Bulk modulus, lattice parameter b and lattice parameter a in a set of crystals of space group P2/m that contain platinum

We calculated the bulk modulus, lattice parameter b and lattice parameter a of 12 crystals of space group P2/m that contain platinum with SevenNet-0 in SevenNet, and the table collects the results.

```
crystal     bulk modulus (GPa)  b (Å)  a (Å)
Cu2AgPt                  148.3  2.735  4.645
Mn5Pd3Pt2                156.3  2.978  6.904
MnNi2Pt                  163.8  2.739  4.338
Au2PdPt                  164.8  2.870  4.970
FeNi2Pt                  173.2  2.658  4.442
Cu5Pt3                   182.9  2.724  4.574
Fe4Ni5Pt                 184.7  2.564  6.217
MnFeNiPt                 187.2  2.609  4.402
Ni2PdPt                  199.6  2.706  4.522
Co4PdPt2Ir               207.4  2.699  4.702
CoNi2Pt                  239.7  2.630  4.418
FeNiPtIr                 251.6  2.688  4.490
```

A larger lattice parameter b tends to go with a lower bulk modulus in this table. The tendency does not hold for FeNiPtIr and Fe4Ni5Pt. Although FeNiPtIr has the larger lattice parameter b, 2.688 Å compared with 2.564 Å, its bulk modulus of 251.6 GPa is higher than the 184.7 GPa of Fe4Ni5Pt. The highest bulk modulus belongs to FeNiPtIr, at 251.6 GPa. The lowest belongs to Cu2AgPt, at 148.3 GPa.